The following table gives calculated values for the density of states near the Fermi level and mean nearest-neighbour distance of 12 films that contain silicon. The calculations were carried out in the unnamed plane-wave code with PBE.

| crystal | crystal structure | film | DOS within 0.2 eV of the Fermi level (states/eV per atom) | mean nearest-neighbour distance (Å) |
|---|---|---|---|---|
| SrAl2GaSi(11-20) | P-3m1 | 4.2 Å | 0.8 | 2.66 |
| TiNbSiGe(010) | Cm | 7.2 Å | 0.8 | 2.60 |
| CaSi2(11-20) | R-3m | 5.8 Å | 0.4 | 2.57 |
| Ti2Si3Ge(100) | C2 | 6.4 Å | 0.7 | 2.56 |
| Hf2NbSi6(110) | – | 11 Å, Nb at the surface | 0.5 | 2.52 |
| HfTiSi2(110) | P2_1/m | 15.1 Å | 0.6 | 2.52 |
| ZrTiSi2(100) | Pmn2_1 | 5.6 Å | 0.5 | 2.50 |
| YNbBe2Si2(11-20) | P-3m1 | 5.6 Å | 0.6 | 2.40 |
| NiPtSi2(100) | Pmn2_1 | 7.0 Å | 0.4 | 2.32 |
| NiPdSiGe(010) | P2_1/m | 5.2 Å | 0.4 | 2.31 |
| Si2GeC(11-20) | P3m1 | 5.2 Å | 0.5 | 2.00 |
| NbSiC2(11-20) | P3m1 | 6.4 Å | 0.3 | 1.90 |

The table suggests a connection between mean nearest-neighbour distance and density of states near the Fermi level. Crystals with a larger mean nearest-neighbour distance usually show a higher density of states near the Fermi level as well. The trend does not hold for CaSi2(11-20) and YNbBe2Si2(11-20). Although the mean nearest-neighbour distance of CaSi2(11-20) is larger (2.57 Å compared with 2.40 Å), its density of states near the Fermi level of 0.4 states/eV per atom is lower than the 0.6 states/eV per atom of YNbBe2Si2(11-20).